Each row is one of 9 crystals of space group Pm that contain platinum. The columns give the Poisson's ratio and Young's modulus. These are calculated values, obtained with PET-OMat-S in UPET 0.3.1.

| crystal | Poisson's ratio | Young's modulus (GPa) |
|---|---|---|
| Mn5Ni4Pt3 | 0.2575 | 184.2 |
| FeCoNi8PdPt | 0.3045 | 214.7 |
| PtRuSiGe | 0.3093 | 201.3 |
| Co3PtSi2Sn2 | 0.3254 | 140.5 |
| Pd3PtSi4 | 0.3262 | 156.9 |
| VPd2PtSi4 | 0.3315 | 151.9 |
| Zr2TiPtSi4 | 0.3349 | 139.7 |
| PdPt3Si3Ge | 0.3377 | 151.9 |
| VPt7Si5Ge3 | 0.3420 | 146.8 |

The highest Poisson's ratio belongs to VPt7Si5Ge3 (0.3420). The lowest Poisson's ratio belongs to Mn5Ni4Pt3 (0.2575). In most cases, the Young's modulus is lower where the Poisson's ratio is higher. This is a tendency, not a rule. Compare PdPt3Si3Ge and Co3PtSi2Sn2. PdPt3Si3Ge has the higher Poisson's ratio, 0.3377 against 0.3254. But its Young's modulus is higher, 151.9 GPa against 140.5 GPa.